**A comparison of formation energy and net spin moment per atom among crystals of space group Im-3m that contain cobalt**

The following table summarises calculated formation energy and net spin moment per atom for 11 crystals of space group Im-3m that contain cobalt, obtained with PBEsol in GPAW 26.7.0. Unlike the other columns, the mean atomic mass does not come from the calculations. It is fixed by the formula of each crystal.

| crystal | mean atomic mass (u) | formation energy (eV/atom) | net moment per atom (μB) |
|---|---|---|---|
| Al4Co3Ni | 42.93 | −0.6107 | 0.09 |
| Fe7Co | 56.23 | −0.0078 | 2.21 |
| Ti4Fe3Co | 52.24 | −0.4525 | 0.09 |
| Fe5Co3 | 57.00 | −0.0369 | 2.28 |
| Ti4FeCo3 | 53.01 | −0.4231 | 0.28 |
| Nb4Co7Ge6 | 71.76 | −0.4042 | 0.27 |
| Ta4Co7Ge6 | 92.48 | −0.3578 | 0.26 |
| Mn3Co5 | 57.43 | 0.0674 | 2.03 |
| Ti3AlCo4 | 50.79 | −0.4875 | 0.26 |
| Ti4Al6Co7 | 45.05 | −0.3726 | 0.14 |
| Co3Cu5 | 61.82 | 0.2527 | 0.50 |

The 4 crystals that contain titanium have a mean net spin moment per atom of 0.19 μB, while the mean for the remaining crystals is 1.09 μB. The net spin moment per atom and the formation energy broadly rise together. Where the net spin moment per atom is larger, the formation energy is usually higher too. Comparing Fe5Co3 with Co3Cu5 shows a departure from the tendency: Fe5Co3 has the larger net spin moment per atom (2.28 μB versus 0.50 μB) but the lower formation energy (−0.0369 eV/atom versus 0.2527 eV/atom).